For 10 crystals of two elements, the minimum direct gaps were calculated with HSE12s, using VASP 6.6.1, and the results are collected in the following table. Structural relaxation was carried out beforehand, with r2SCAN+D3(BJ). The mean atomic mass is included for reference. It is derived from the formula, not from the calculations.

```
crystal  structure  minimum direct gap (eV)  mean atomic mass (u)
CS2         rutile                    3.834                    25
SiS2          Ibam                    4.269                    31
AlSe         P-6m2                    3.023                    53
Se2C        rutile                    2.990                    57
SiSe2         Ibam                    2.898                    62
GaSe         P-6m2                    1.967                    74
Te2C        rutile                    1.588                    89
SiTe2         Ibam                    0.876                    94
InSe         P-6m2                    1.212                    97
GaTe          C2/m                    1.690                    99
```

As the mean atomic mass increases, the minimum direct gap mostly decreases. An exception is GaTe. Its mean atomic mass of 99 u exceeds the 94 u of SiTe2, but its minimum direct gap, 1.690 eV, is larger than that of SiTe2, 0.876 eV.